# Log entry: band gap and effective electron mass of crystals that contain magnesium

The table below lists band gap and effective electron mass for 11 crystals that contain magnesium, all calculated with PBEsol+D3(BJ) in GPAW 26.7.0. Before these calculations, all structures had been relaxed with PBE.

```
crystal             band gap (eV)  electron mass (mₑ)
SrMg2Bi2 (P-3m1)             0.44                0.03
Mg2PbO4 (spinel)             0.49                0.10
SrMg2As2 (P-3m1)             1.29                0.35
SrMgCl4 (Cmc2_1)             4.65                0.37
MgSiAs2 (Pna2_1)             1.34                0.37
SrMg2P2 (P-3m1)              1.38                0.38
SrMg2Sb2 (P-3m1)             0.97                0.30
Mg4SnPbO8 (F-43m)            0.93                0.17
Mg4Te3S (P-4m2)              1.98                0.20
Mg3Cd3Te5Se (P3m1)           1.03                0.11
MgZnCdHgSe4 (Pm)             0.47                0.06
```

Roughly speaking, band gap follows effective electron mass: a larger effective electron mass mostly goes with a larger band gap. Not every pair follows it. For SrMg2As2 the effective electron mass is 0.35 mₑ and for Mg4Te3S it is 0.20 mₑ, but the band gap of SrMg2As2 (1.29 eV) is smaller than that of Mg4Te3S (1.98 eV). Of all crystals in the table, SrMgCl4 has the largest band gap (4.65 eV) and SrMg2Bi2 the smallest band gap (0.44 eV).